## Distance to the site's neighbours and change in volume per atom for a set of point defects in crystals that contain silicon

For 15 point defects in crystals that contain silicon, the distance to the site's neighbours and change in volume per atom were calculated with UPET at the PET-OMAD-S+D3(BJ) level and are given in the table.

| crystal | crystal structure | defect | mean distance to neighbours (Å) | change in volume (%) |
|---|---|---|---|---|
| Ru4Si3Ge | R3 | In-doped, cell of 32 atoms | 2.7523 | 1.47 |
| PdPtRu2Si4 | Pm | 25% Zn | 2.5906 | 3.42 |
| Ca3SiO | Imma | 12.5% N | 2.2823 | 0.60 |
| Bi2SiO5 | Cmc2_1 | Se-doped, cell of 32 atoms | 2.1732 | 4.94 |
| Li2SiO3 | Cmc2_1 | Cd-doped, cell of 36 atoms | 2.1845 | 4.18 |
| TiSiC2 | P6_3mc | 25% Sb | 2.0895 | 5.20 |
| SiO2 | rutile | B-doped, cell of 24 atoms | 1.9140 | 1.33 |
| Si7Ge2C3 | Cm | Bi-doped, cell of 36 atoms | 2.5780 | 1.78 |
| RuSi | P2_13 | 12.5% Al | 2.6550 | 0.40 |
| SiC | P3m1 | B-doped, cell of 40 atoms | 1.9153 | 1.05 |
| MoSiSn | P3_212 | 16.7% Al | 2.7086 | -2.16 |
| SiSnC2 | P3m1 | 12.5% B | 1.8368 | -1.58 |
| MgSiAs2 | I-42d | S-doped, cell of 32 atoms | 2.4158 | -1.01 |
| SiGeO4 | P-42_1m | Ga-doped, cell of 24 atoms | 1.9268 | 1.13 |
| Si7Ge6C | R3 | B-doped, cell of 28 atoms | 2.0748 | -2.83 |

No clear relation between the distance to the site's neighbours and the change in volume per atom can be seen in this table. With 5.20 %, TiSiC2 with 25% Sb has the largest change in volume per atom in the table, while B-doped Si7Ge6C has the smallest, -2.83 %.